Results on band gap and shortest interatomic distance for crystals that contain chlorine

So far, 11 crystals that contain chlorine have been calculated with PBE in the unnamed plane-wave code, and their band gap and shortest interatomic distance are listed in the table.

```
crystal,structure,band gap (eV),shortest distance (Å)
CsCl,CsCl type,5.01,3.642
RbCl,rock salt,4.84,3.349
KCl,rock salt,5.05,3.191
AuCl,CsCl type,0.00,2.964
CsPbCl3,cubic perovskite,2.21,2.868
NaCl,rock salt,5.00,2.848
TlSnCl3,cubic perovskite,0.89,2.789
LiCl,rock salt,6.26,2.575
MnCl3,ReO3 type,0.00,2.373
CaClF,P4/nmm,5.66,2.371
CuCl,zinc blende,0.53,2.349
```

At 3.642 Å, the shortest interatomic distance of CsCl is the largest in the set, while CuCl comes lowest with 2.349 Å. Here, band gap seems unrelated to shortest interatomic distance.

Although CsPbCl3 and NaCl have nearly the same shortest interatomic distance (2.868 Å and 2.848 Å), their band gaps differ clearly, at 2.21 eV and 5.00 eV. For LiCl 2.575 Å, NaCl 2.848 Å, KCl 3.191 Å, RbCl 3.349 Å, the shortest interatomic distance increases steadily as one element moves down its group.